Computed minimum optical phonon frequency, density of states near the Fermi level, lattice parameter a and maximum zone-centre phonon frequency without LO shift for a set of crystals with the hcp structure

We report the minimum optical phonon frequency, density of states near the Fermi level, lattice parameter a and maximum zone-centre phonon frequency without LO shift of 7 crystals with the hcp structure. Every value results from a calculation with optB88-vdW in SIESTA.

| crystal | min. optical phonon at Γ (cm⁻¹) | DOS within 0.2 eV of the Fermi level (states/eV per atom) | a (Å) | max. phonon at Γ, no LO shift (cm⁻¹) |
|---|---|---|---|---|
| Tl | 33 | 0.5 | 3.63 | 86.55 |
| Ag | 76 | 0.3 | 2.93 | 181.49 |
| Cu | 99 | 0.3 | 2.54 | 244.55 |
| Ir | 106 | 1.3 | 2.76 | 192.40 |
| Al | 114 | 0.4 | 2.85 | 269.28 |
| Mg | 143 | 0.4 | 3.17 | 254.10 |
| Fe | 250 | 1.2 | 2.46 | 399.14 |

The table spans minimum optical phonon frequency values between 33 cm⁻¹, for Tl, and 250 cm⁻¹, for Fe. The maximum zone-centre phonon frequency without LO shift and the minimum optical phonon frequency follow a common trend: where the maximum zone-centre phonon frequency without LO shift is higher, the minimum optical phonon frequency is usually higher too. Compared with Ir, Cu has a higher maximum zone-centre phonon frequency without LO shift (244.55 cm⁻¹ against 192.40 cm⁻¹), yet a lower minimum optical phonon frequency (99 cm⁻¹ against 106 cm⁻¹), contrary to the trend.